**Calculated effective hole mass, volume per atom, effective electron mass and band gap of crystals of 5 elements**

Here we look at 12 crystals of 5 elements. Their effective hole mass, volume per atom, effective electron mass and band gap were calculated with r2SCAN+D3(BJ), using VASP, and are collected in the table.

\begin{tabular}{lrrrrr}
\hline
crystal & structure & hole mass (mₑ) & volume per atom (Å³) & electron mass (mₑ) & band gap (eV) \\
\hline
W3MoTe2Se2S4 & Pm & 0.94 & 20.5 & 0.551 & 0.80 \\
Ga2In2Te2SeS & Cm & 0.26 & 29.2 & 0.137 & 0.71 \\
W3MoTe3SeS4 & Pm & 1.09 & 21.1 & 0.554 & 0.74 \\
Al5Ga3Te3Se3S2 & Pm & 0.32 & 26.2 & 0.504 & 1.30 \\
Bi3SbTeSe3S2 & Cm & 0.30 & 28.5 & 0.236 & 0.53 \\
Bi3SbTe2Se2S2 & Cm & 0.23 & 29.7 & 0.273 & 0.32 \\
Sc2SbAsTe2Se4 & Pm & 0.24 & 26.1 & 0.515 & 0.55 \\
W2Mo2Te3Se4S & Pm & 1.09 & 22.0 & 0.628 & 0.81 \\
Bi4Sb4TeSe5S6 & Pm & 0.47 & 27.0 & 0.204 & 0.35 \\
CuH4C5SN3 & P2\_1 & 1.62 & 11.1 & 5.687 & 1.47 \\
AlGa2In5Te3Se5 & Pm & 0.26 & 30.2 & 0.146 & 0.78 \\
Sc4Sb3AsTe4Se8 & R3m & 0.27 & 26.6 & 0.443 & 0.70 \\
\hline
\end{tabular}

Here the volume per atom and the effective electron mass tend to move in opposite directions. Check Bi3SbTe2Se2S2 and Bi4Sb4TeSe5S6 for yourself. Bi3SbTe2Se2S2 has the larger volume per atom (29.7 Å³, against 27.0 Å³ for Bi4Sb4TeSe5S6), yet its effective electron mass (0.273 mₑ) is larger than that of Bi4Sb4TeSe5S6 (0.204 mₑ). In this set, no crystal has an effective electron mass above that of CuH4C5SN3 (5.687 mₑ), and none has one below that of Ga2In2Te2SeS (0.137 mₑ).